Listed here are 11 crystals that contain silver together with their minimum direct gaps, as calculated in GPAW at the HSE06@PBE level. These calculations start from structures that had already been relaxed with r2SCAN. The mean atomic mass is not a calculated result but follows directly from the formula.

| crystal | mean atomic mass (u) | minimum direct gap (eV) |
|---|---|---|
| AgInTe2 (I-42d) | 119.5 | 0.85 |
| AgHgAsS3 (Cc) | 79.9 | 2.26 |
| SrAgSBr (P4/nmm) | 76.9 | 2.47 |
| Rb2TaAgS4 (Fddd) | 73.5 | 3.71 |
| InAgS2 (I4/mcm) | 71.7 | 1.25 |
| ZnAg2HgAs2S6 (P1) | 68.7 | 2.55 |
| SrAg2O2 (I4_1/amd) | 67.1 | 2.61 |
| MgAg2HgAs2S6 (P1) | 65.2 | 2.56 |
| Cs2InAgF6 (Fm-3m) | 60.2 | 4.07 |
| NaAgO (I4/mmm) | 49.0 | 2.58 |
| K2AgSbF6 (Fm-3m) | 42.2 | 4.25 |

Crystals with a larger minimum direct gap generally have a lower mean atomic mass, though not without exception. Rb2TaAgS4 and MgAg2HgAs2S6 run against this trend. The minimum direct gap of Rb2TaAgS4 is larger (3.71 eV versus 2.56 eV), while its mean atomic mass is higher (73.5 u versus 65.2 u). The minimum direct gap is largest for K2AgSbF6, at 4.25 eV, and smallest for AgInTe2, at 0.85 eV.